## Calculated lattice parameter c, bulk modulus and density of crystals of space group Pmm2

Here 16 crystals of space group Pmm2 are compared by their lattice parameter c, bulk modulus and density, each value calculated with r2SCAN as implemented in VASP.

| crystal | c (Å) | bulk modulus (GPa) | density (g/cm³) |
|---|---|---|---|
| TiWN2 | 4.95 | 348.21 | 10.911 |
| Ag3Sb | 5.16 | 80.59 | 9.385 |
| Ga4As3P | 5.60 | 76.56 | 5.021 |
| Al4As3P | 5.62 | 80.06 | 3.394 |
| LuZrHf2 | 5.68 | 88.70 | 10.864 |
| Al4SbAs2P | 5.73 | 73.26 | 3.592 |
| In4SbP2N | 5.73 | 67.81 | 5.529 |
| YZrHf2 | 5.76 | 82.80 | 9.072 |
| Ga4Sb3P | 5.94 | 59.79 | 5.295 |
| Al4Sb3P | 5.98 | 62.27 | 3.877 |
| In2AsP | 5.99 | 62.66 | 5.143 |
| CdHgSeS | 6.01 | 55.04 | 6.400 |
| In4As3P | 6.05 | 60.72 | 5.347 |
| AlInBiP | 6.17 | 55.70 | 5.548 |
| Hg4TeSe3 | 6.28 | 47.01 | 7.793 |
| In4BiSbP2 | 6.31 | 50.97 | 5.721 |

Reading down the column, TiWN2 has the highest bulk modulus, 348.21 GPa, and Hg4TeSe3 the lowest, 47.01 GPa. Next, set bulk modulus against lattice parameter c. On the whole, the crystals with a higher bulk modulus are those with a smaller lattice parameter c. Compare YZrHf2 with Ga4As3P. With 82.80 GPa against 76.56 GPa, YZrHf2 has the higher bulk modulus, and still its lattice parameter c is larger: 5.76 Å against 5.60 Å.